# Volume per atom and density of crystals of space group P6_3/mmc

The table below lists the volume per atom and density of 9 crystals of space group P6_3/mmc, all calculated with revPBE in the unnamed code.

```
crystal  volume per atom (Å³)  density (g/cm³)
In                      28.44            6.704
Ni                      11.10            8.780
As                      19.58            6.355
Cd                      23.90            7.811
Mn                      10.88            8.387
Tl                      32.84           10.335
Pd                      15.71           11.251
Se                      23.30            5.629
Pb                      32.86           10.469
```

The density is highest for Pd, at 11.251 g/cm³, and lowest for Se, at 5.629 g/cm³. We find no clear connection between the volume per atom and the density of these crystals. A crystal's density is simply its mean atomic mass over its volume per atom. In units of u and Å³, a factor of 1.6605 turns this ratio into g/cm³.

As a rule, revPBE gives volumes a little above the measured values, and densities correspondingly a little below them.